## Table of surface energy and mean nearest-neighbour distance for films with (0001) faces

For 7 films with (0001) faces, the surface energy and mean nearest-neighbour distance given below were calculated with CHGNet 0.3.0+D3(BJ) using the chgnet package.

| crystal | crystal structure | film | surface energy (J/m²) | mean nearest-neighbour distance (Å) |
|---|---|---|---|---|
| Te(0001) | P3_121 | 11.9 Å | 0.187 | 2.877 |
| Ga2Se3(0001) | P6_122 | 9.6 Å | 0.250 | 2.415 |
| In2O3(0001) | R-3c | 4.9 Å | 1.057 | 2.051 |
| LiNbO3(0001) | R-3 | 9.4 Å | 0.492 | 1.921 |
| Ga2O3(0001) | R-3c | 6.7 Å | 0.865 | 1.880 |
| Ge3N4(0001) | P6_3/m | 7.7 Å | 1.670 | 1.814 |
| Si3N4(0001) | P6_3/m | 5.8 Å | 2.597 | 1.672 |

On the whole, the surface energy falls as the mean nearest-neighbour distance rises, though the trend admits exceptions. One departure from the trend concerns In2O3(0001) and LiNbO3(0001). The mean nearest-neighbour distance is 2.051 Å for In2O3(0001) and 1.921 Å for LiNbO3(0001), while the surface energy is 1.057 J/m² and 0.492 J/m² respectively, so the surface energy of In2O3(0001) is higher. The mean nearest-neighbour distance ranges from 1.672 Å for Si3N4(0001) to 2.877 Å for Te(0001).